# Work function and density of states near the Fermi level of sheets that contain tantalum

We calculated the work function and density of states near the Fermi level of 13 sheets that contain tantalum. The method was LDA. The program was SIESTA 5.4.2. The results are collected in the table below. The crystal structures were relaxed before these calculations. This was done with another method, PBE+D3(BJ).

| crystal | form | work function (eV) | DOS within 0.2 eV of the Fermi level (states/eV per atom) |
|---|---|---|---|
| TaS2 | turned 180°, S over S | 6.271 | 0.759 |
| Ta4MoS10 | 2 layers | 6.101 | 0.504 |
| TaWSe2S2 | single layer | 5.954 | 0.579 |
| ZrTaSnS6 | 2 layers | 5.872 | 0.244 |
| Ta2PdSe2S4 | 2 layers | 5.708 | 0.161 |
| TaWSe4 | 2 layers | 5.700 | 0.539 |
| Ta2SnSe6 | single layer | 5.558 | 0.325 |
| Ta2PdSe3S3 | single layer | 5.512 | 0.148 |
| Hf3TaSe8 | 2 layers | 5.376 | 0.295 |
| Ta3VSe8 | 2 layers | 5.266 | 0.408 |
| TaTe2 | 2 layers | 5.196 | 0.903 |
| HfTaSe4 | single layer | 5.158 | 0.371 |
| HfTaTe2S2 | 2 layers | 4.912 | 0.510 |

The work function does not rise or fall in any clear way with the density of states near the Fermi level. For these crystals, the two seem unrelated.